# Shear modulus, minimum optical phonon frequency, volume per atom and maximum zone-centre phonon frequency without LO shift computed for crystals of three elements

For 7 crystals of three elements, the table reports shear modulus, minimum optical phonon frequency, volume per atom and maximum zone-centre phonon frequency without LO shift as obtained from calculations with SOGGA11. These calculations were carried out in VASP 6.6.1.

| crystal | shear modulus (GPa) | min. optical phonon at Γ (cm⁻¹) | volume per atom (Å³) | max. phonon at Γ, no LO shift (cm⁻¹) |
|---|---|---|---|---|
| B3PN2 (Imm2) | 253 | 346.69 | 7.527 | 995 |
| Mg3BN3 (P4/mmm) | 42 | 142.29 | 10.674 | 1745 |
| ScInN2 (P4/nmm) | 132 | 121.94 | 12.125 | 603 |
| V2SnC (P6_3/mmc) | 70 | 65.59 | 14.209 | 633 |
| Ca2AuP (Heusler) | 30 | 71.63 | 23.887 | 195 |
| Sr2AuP (Heusler) | 25 | 64.18 | 28.170 | 128 |
| Ba2AuP (Heusler) | 19 | 49.28 | 31.308 | 110 |

In most cases, a larger volume per atom goes with a lower minimum optical phonon frequency. The trend does not hold for Ca2AuP relative to V2SnC. The volume per atom is larger for Ca2AuP (23.887 Å³) than for V2SnC (14.209 Å³). The minimum optical phonon frequency of Ca2AuP (71.63 cm⁻¹) is nonetheless higher than that of V2SnC (65.59 cm⁻¹).